# Crystals of space group P2/m: formation energy and density

Using MACE 0.3.16 with MACE-MPA-0, we computed the formation energy and density of 19 crystals of space group P2/m. The table gives the values.

```
crystal       formation energy (eV/atom)  density (g/cm³)
TiTaMo2                            -0.09           10.655
Ni3Cu2Ag3Sn4                        0.00            8.551
Al2Co                              -0.34            4.802
AgAu2Pt                             0.00           16.756
MnFe4Pd5                           -0.07            9.454
HfNb3                               0.04            9.886
NaCrWS4                            -0.70            4.545
Fe3Co2Ni                           -0.01            8.140
TaNbMo2                            -0.08           11.505
Y2Sc2AlInP6                        -0.95            4.041
GaHgS2Cl                           -0.38            4.925
ZrSi2GeO8                          -2.60            4.992
Ni5Si3Ge2                          -0.22            6.976
LiMgGa2                            -0.23            4.045
ZnFe6Sn                             0.20            7.989
Mn2Fe3Ni5                          -0.04            8.188
BaSrAs4O12                         -1.92            4.876
RbMg4ScAs4                         -0.65            3.625
Ga3SbP2                             0.02            5.689
```

As a tendency, a higher formation energy went with a higher density in this table. Comparing ZnFe6Sn with TaNbMo2 gave an exception. ZnFe6Sn had a higher formation energy, 0.20 eV/atom against -0.08 eV/atom, and still a density that was lower, 7.989 g/cm³ against 11.505 g/cm³. AgAu2Pt came out with the highest density, 16.756 g/cm³, while RbMg4ScAs4 had the lowest density, 3.625 g/cm³.

These calculations said nothing about whether each crystal can be made. Some are known only on paper.